# Density and mean nearest-neighbour distance of crystals of space group Pm

Calculated density and mean nearest-neighbour distance for 10 crystals of space group Pm follow. Method: r2SCAN, program: VASP. The mean atomic mass column comes from the chemical formula, not from the calculations.

| crystal | density (g/cm³) | mean atomic mass (u) | mean nearest-neighbour distance (Å) |
|---|---|---|---|
| Mg3Zn2CdS6 | 3.198 | 42 | 2.39 |
| Sc4GaIn3N8 | 6.267 | 44 | 2.23 |
| Y3GaN4 | 5.109 | 49 | 2.13 |
| La3Y3Nb2O14 | 5.897 | 50 | 2.11 |
| Zr2HfMoC2N2 | 8.548 | 64 | 2.24 |
| NbMoSi2Ge2 | 6.960 | 65 | 2.56 |
| CoPdPt6Si8 | 11.122 | 98 | 2.38 |
| Zn2Pb6Se5S3 | 7.044 | 117 | 2.69 |
| In2Ag3Au | 10.961 | 125 | 2.92 |
| AlGaTl4Sb6 | 6.605 | 137 | 2.77 |

A higher mean atomic mass generally goes with a larger mean nearest-neighbour distance, though not in every case. The tendency does not hold for La3Y3Nb2O14 and Mg3Zn2CdS6. Despite a higher mean atomic mass (50 u against 42 u), La3Y3Nb2O14 has a smaller mean nearest-neighbour distance, 2.11 Å against 2.39 Å.